This table reports calculated volume per atom and net spin moment per atom for 19 crystals that contain oxygen. The calculations used PBE+U in VASP. The mean atomic mass follows from the formula alone and was not calculated. These calculations do not settle whether all the crystals considered can be made, and several exist only on paper.

\begin{tabular}{lrrrr}
\hline
crystal & structure & volume per atom (Å³) & net moment per atom (μB) & mean atomic mass (u) \\
\hline
La3Mn5SnO14 & P321 & 14.1 & 0.87 & 44.96 \\
V3TlO2F6 & P2\_1/c & 13.5 & 0.50 & 41.93 \\
SrCrBO4 & Ccc2 & 15.8 & 0.43 & 30.63 \\
LiV3Fe2O8 & R3m & 11.0 & 0.43 & 28.53 \\
Ca2NbMnO6 & P2\_1/c & 12.1 & 0.40 & 32.40 \\
Na2V6O13 & C2/m & 11.8 & 0.29 & 26.65 \\
Fe7SbO12 & Cm & 10.9 & 0.25 & 35.23 \\
MgMnZn8O10 & P3m1 & 12.6 & 0.25 & 38.11 \\
MnCo3Ge2O8 & Imma & 11.1 & 0.14 & 36.07 \\
Mg3Fe9O16 & C222 & 11.2 & 0.14 & 29.70 \\
K5V2TlO7 & Pc & 19.7 & 0.13 & 40.92 \\
Li2VSiO5 & P4/nmm & 10.4 & 0.11 & 19.21 \\
Sr5Ti4CrO15 & Cmmm & 12.2 & 0.09 & 36.86 \\
CrFe2Si2O8 & P-1 & 11.4 & 0.08 & 26.76 \\
LiMnO2 & Fddd & 9.6 & 0.00 & 23.47 \\
Ca3InFeO6 & R-3c & 12.8 & 0.00 & 35.17 \\
RbCa2V3O10 & P4/mmm & 12.8 & 0.00 & 29.90 \\
CoNi6O8 & I4/mmm & 9.7 & 0.00 & 35.94 \\
CsKCrO3 & Cmce & 21.8 & 0.00 & 45.33 \\
\hline
\end{tabular}

The net spin moment per atom shows no systematic dependence on the volume per atom among these crystals.